## Calculated minimum direct gap and ionisation energy for films with (100) faces

In the following table, 7 films with (100) faces are compared by their minimum direct gap and ionisation energy. These values come from calculations with vdW-DF-cx in SIESTA 5.4.2. Before these calculations, the crystal structures were relaxed with r2SCAN, which is another method.

| crystal | crystal structure | film | minimum direct gap (eV) | ionisation energy (eV) |
|---|---|---|---|---|
| BaH2(100) | Pnma | 9.9 Å | 3.250 | 4.46 |
| WO3(100) | P4/ncc | 5.2 Å | 2.860 | 8.07 |
| ZnCd2SeS2(100) | I-4m2 | 4.1 Å | 2.246 | 5.76 |
| NaLuSeS(100) | I4_1md | 11.2 Å | 2.179 | 5.05 |
| BaLi2GeS4(100) | I-42m | 16.7 Å | 2.178 | 5.97 |
| Al5AsP4(100) | Imm2 | 7.8 Å | 1.444 | 5.53 |
| B3P2N(100) | Imm2 | 9.0 Å | 1.439 | 5.70 |

Of the crystals in the table, BaH2(100) has the largest minimum direct gap, at 3.250 eV, and B3P2N(100) has the smallest minimum direct gap, at 1.439 eV. Comparing the minimum direct gap with the ionisation energy does not show a clear pattern in this table.